Films with (110) faces: ionisation energy, minimum direct gap and electron affinity

I ran HSE06@PBE calculations in GPAW for 13 films with (110) faces, and the table collects the resulting ionisation energy, minimum direct gap and electron affinity. All structures used here come from an earlier relaxation with PBE.

```
crystal      crystal structure                    film  ionisation energy (eV)  minimum direct gap (eV)  electron affinity (eV)
MgSnP2(110)              I-42d                   8.4 Å                   5.903                    1.985                   4.101
CdS(110)           zinc blende                  16.8 Å                   6.659                    2.178                   4.481
ZnGeP2(110)              I-42d                   3.9 Å                   6.205                    2.067                   4.161
LiI(110)                     –  11 Å, I at the surface                   6.413                    4.470                   1.943
ZnSe(110)          zinc blende                  14.2 Å                   6.365                    2.526                   3.839
AlSb(110)          zinc blende                  15.4 Å                   5.134                    1.871                   3.954
MgO(110)           zinc blende                   8.2 Å                   6.799                    4.546                   2.464
BN(110)            zinc blende                   7.7 Å                   7.510                    4.647                   3.575
Al2O3(110)                C2/m                   8.6 Å                   7.821                    5.008                   2.873
SnSeS(110)                Imma                   8.1 Å                   6.421                    1.416                   5.006
ZnSiP2(110)              I-42d                  17.2 Å                   6.025                    1.847                   4.401
CdTe(110)          zinc blende                  14.0 Å                   5.699                    1.771                   3.928
ZnTe(110)          zinc blende                  13.1 Å                   5.685                    2.303                   3.382
```

Crystals with a larger minimum direct gap tend to have a smaller electron affinity, though this is a tendency rather than a strict rule. CdS(110) and CdTe(110) are a case where the trend breaks. Although CdS(110) has the larger minimum direct gap, at 2.178 eV versus 1.771 eV, its electron affinity is larger, at 4.481 eV versus 3.928 eV. At the top end of the minimum direct gap column sits Al2O3(110) with 5.008 eV. At the bottom end sits SnSeS(110) with 1.416 eV.